Below are the bulk modulus, maximum zone-centre phonon frequency without LO shift and shear modulus of 12 crystals of space group P2/m, all calculated with MACE-MPA-0+D3(BJ) using MACE 0.3.16.

| crystal | bulk modulus (GPa) | max. phonon at Γ, no LO shift (cm⁻¹) | shear modulus (GPa) |
|---|---|---|---|
| Si2GeSnO8 | 244 | 875.0 | 148 |
| Mg4GeSnO8 | 145 | 699.5 | 90 |
| BaSrP4O12 | 141 | 903.5 | 77 |
| GaInCu2O4 | 135 | 645.7 | 45 |
| PtSnSe2S2 | 54 | 299.5 | 26 |
| ZrHf2SnS8 | 45 | 331.2 | 25 |
| HfPtS4 | 50 | 340.4 | 23 |
| HfSnSe2S2 | 36 | 289.9 | 22 |
| HfPtSe4 | 42 | 206.4 | 18 |
| AgSbH4O4 | 43 | 3667.7 | 15 |
| LiInI2Br2 | 18 | 252.3 | 8 |
| CdPbI4 | 14 | 120.4 | 7 |

Crystals with a higher shear modulus mostly have a higher bulk modulus as well. HfSnSe2S2 does not follow this: its shear modulus is higher than that of AgSbH4O4 (22 GPa against 15 GPa), yet its bulk modulus is lower (36 GPa against 43 GPa). For the crystals that contain oxygen, 5 in all, the mean bulk modulus comes to 142 GPa, against 37 GPa for the remaining ones.